## Density and volume per atom computed for crystals of space group P4/nmm

SevenNet 0.13.0 was used to calculate the density and volume per atom of 11 crystals of space group P4/nmm with SevenNet-0, and the results were entered in the table. Mean atomic masses were taken from the composition given by each formula and were not part of the calculated results.

| crystal | density (g/cm³) | mean atomic mass (u) | volume per atom (Å³) |
|---|---|---|---|
| MnAgPtPb | 12.39 | 141.3 | 18.93 |
| Ta4CoNi | 13.49 | 140.2 | 17.26 |
| EuPdPtAs2 | 10.00 | 120.7 | 20.04 |
| Hf2Cu3 | 11.40 | 109.5 | 15.95 |
| SmAsSe | 7.11 | 101.4 | 23.69 |
| ZrAg | 8.05 | 99.5 | 20.54 |
| LaClO | 5.31 | 63.5 | 19.85 |
| TiCo | 6.62 | 53.4 | 13.39 |
| TaAsO5 | 5.99 | 48.0 | 13.31 |
| LiCoAs | 5.41 | 46.9 | 14.40 |
| MnAlSi | 4.38 | 36.7 | 13.90 |

The density ranged from 4.38 g/cm³ for MnAlSi to 13.49 g/cm³ for Ta4CoNi. Crystals with a higher density tended to have a higher mean atomic mass as well. Not every crystal followed this tendency. TaAsO5, with a density of 5.99 g/cm³, had a higher density than LaClO (5.31 g/cm³), yet its mean atomic mass of 48.0 u was lower than the 63.5 u of LaClO. The volume per atom was 19.85 Å³ for LaClO and 13.31 Å³ for TaAsO5. This difference accounted for LaClO being the less dense crystal despite its heavier atoms.